Results for crystals that contain selenium: Debye temperature, minimum optical phonon frequency and bulk modulus

The table lists the Debye temperature, minimum optical phonon frequency and bulk modulus of 19 crystals that contain selenium, all calculated with PET-OMAD-S in UPET.

```
crystal     structure  elastic Debye temperature (K)  min. optical phonon at Γ (cm⁻¹)  bulk modulus (GPa)
Tl3BiSe3          R3m                          108.9                               26                  23
Hg2SeS          P-4m2                          146.7                               18                  53
Cd5TeSe4        I-4m2                          172.8                               29                  49
ZnCdHgSe3          Cm                          189.3                               30                  55
Cd2SeS           P3m1                          192.3                               36                  55
ZnCd3Se4           Pm                          193.9                               32                  53
CaAl2Se4          I-4                          214.1                               77                  27
Mg5TeSe4         Imm2                          215.3                               41                  43
AgSbSeS           R3m                          215.6                               69                  69
PdSeS          Pca2_1                          227.0                               28                  38
Zn4Te3Se          R3m                          229.7                               34                  51
LiGaSe2         I-42d                          230.7                               68                  37
Zn5Te2SeS2      I-4m2                          270.8                               46                  61
Ta3MoSe6           R3                          315.7                               89                 123
RuTeSe         Pmn2_1                          327.3                              102                 120
RuSe2            Pnnm                          393.2                              120                 134
RuSe2            Pa-3                          443.9                              131                 144
TiSe          WC type                          479.5                              277                 120
WSeO6            P4mm                          481.7                             -175                 102
```

The bulk modulus is highest for RuSe2 (Pa-3) at 144 GPa and lowest for Tl3BiSe3 at 23 GPa. The Debye temperature and the bulk modulus tend to move together. Where the Debye temperature is higher, the bulk modulus is mostly higher too. Compare LiGaSe2 and ZnCdHgSe3: the Debye temperature is 230.7 K for LiGaSe2 and 189.3 K for ZnCdHgSe3, while the bulk modulus is 37 GPa and 55 GPa. Against the tendency, the bulk modulus of LiGaSe2 is lower. Crystals that contain ruthenium (3 in the table) reach a mean bulk modulus of 133 GPa, compared with 60 GPa for the rest.

Negative entries in the phonon table stand for imaginary frequencies. Where they appear, the structure is not stable in this form.